**Calculated values of formation energy, density of states near the Fermi level and Fermi velocity: crystals of two elements**

For each of the 18 crystals of two elements below, the formation energy, density of states near the Fermi level and Fermi velocity were calculated with mBEEF, using VASP 6.6.1.

| crystal | structure | formation energy (eV/atom) | DOS within 0.2 eV of the Fermi level (states/eV per atom) | mean Fermi velocity (×10⁵ m/s) |
|---|---|---|---|---|
| TiS | NiAs type | -1.423 | 0.587 | 2.748 |
| VS | NiAs type | -0.849 | 0.755 | 3.589 |
| TaS | NiAs type | -0.594 | 0.567 | 6.492 |
| PdGe | NiAs type | -0.479 | 0.421 | 8.033 |
| VRe | CsCl type | -0.440 | 0.455 | 5.216 |
| TiAl3 | I4/mmm | -0.418 | 0.428 | 4.795 |
| TaAl3 | I4/mmm | -0.345 | 0.153 | 3.435 |
| VRu | CsCl type | -0.315 | 1.551 | 3.268 |
| CoS | NiAs type | -0.306 | 0.467 | 4.328 |
| NbRe | Cmmm | -0.168 | 0.549 | 7.562 |
| VMo | CsCl type | -0.159 | 0.644 | 7.057 |
| Au2Sn | I4/mmm | -0.138 | 0.282 | 11.592 |
| InAu3 | Cu3Au type | -0.135 | 0.294 | 12.515 |
| VMo3 | Immm | -0.115 | 0.492 | 6.840 |
| PdGe | zinc blende | -0.095 | 0.455 | 9.323 |
| NbMo | Cmmm | -0.091 | 0.585 | 8.067 |
| AgAu | Pmmn | -0.055 | 0.242 | 11.917 |
| CuAg | Pmmn | 0.127 | 0.283 | 10.280 |

As a rule, though not always, a higher formation energy comes with a higher Fermi velocity. VRu and TaS run against this trend. The formation energy of VRu is higher (-0.315 eV/atom versus -0.594 eV/atom), while its Fermi velocity is lower (3.268 ×10⁵ m/s versus 6.492 ×10⁵ m/s). CuAg has the highest formation energy in the table, at 0.127 eV/atom, while TiS has the lowest, at -1.423 eV/atom.